# Crystals of space group R3m, maximum zone-centre phonon frequency without LO shift and elastic constant C44

I ran MACE-MPA-0 calculations in MACE on 10 crystals of space group R3m to get their maximum zone-centre phonon frequency without LO shift and elastic constant C44. The table gives the results.

```
crystal     max. phonon at Γ, no LO shift (cm⁻¹)  C44 (GPa)
Ni3Sn2IN                                  477.50       25.8
Mg2Zn2HgO5                                585.68       24.1
NbGaC2                                    494.24       31.1
RbLuAsI                                   158.90        3.2
MnSbO3                                    563.77       27.7
CaZnO2                                    481.45       12.3
Zn2TeSe                                   192.04       19.5
LaYCO                                     462.04       70.2
TiTa2NbCo8                                343.57       68.5
CoNiSi2Bi2                                253.97       29.8
```

In this set the maximum zone-centre phonon frequency without LO shift does not follow the elastic constant C44 in any clear way.